The following table gives change in volume per atom and distance to the site's neighbours for 10 point defects in crystals that contain oxygen. The values were obtained with MACE-MPA-0+D3(BJ), as implemented in MACE.

| crystal | crystal structure | defect | change in volume (%) | mean distance to neighbours (Å) |
|---|---|---|---|---|
| La3FeO6 | R3 | P-doped, cell of 30 atoms | 5.281 | 2.8805 |
| La2O3 | P-3m1 | Br-doped, cell of 45 atoms | 2.997 | 2.7647 |
| MgZnCdO3 | Cm | Br-doped, cell of 24 atoms | 6.960 | 2.5575 |
| PtO2 | CdI2 type | Cl-doped, cell of 27 atoms | 4.277 | 2.3164 |
| BaTiO3 | Amm2 | 8.33% Zr | 1.229 | 2.1086 |
| ZrO2 | I4_1/amd | N-doped, cell of 30 atoms | 0.566 | 2.0797 |
| ZnAg2SiO4 | Pc | Cu-doped, cell of 32 atoms | -0.633 | 2.0138 |
| MgZn2O3 | P2_1/m | Al-doped, cell of 24 atoms | 0.181 | 1.9683 |
| Sr2SnO4 | Cmce | V-doped, cell of 28 atoms | -2.812 | 1.9587 |
| ScVO4 | I4_1/amd | Ti-doped, cell of 48 atoms | 0.384 | 1.8144 |

The change in volume per atom and the distance to the site's neighbours tend to rise together: a larger change in volume per atom usually comes with a larger distance to the site's neighbours. The tendency fails for Ti-doped ScVO4 and Cu-doped ZnAg2SiO4. Although Ti-doped ScVO4 has the larger change in volume per atom, 0.384 % against -0.633 %, its distance to the site's neighbours of 1.8144 Å is smaller than the 2.0138 Å of Cu-doped ZnAg2SiO4. The distance to the site's neighbours ranges from 1.8144 Å for Ti-doped ScVO4 to 2.8805 Å for P-doped La3FeO6.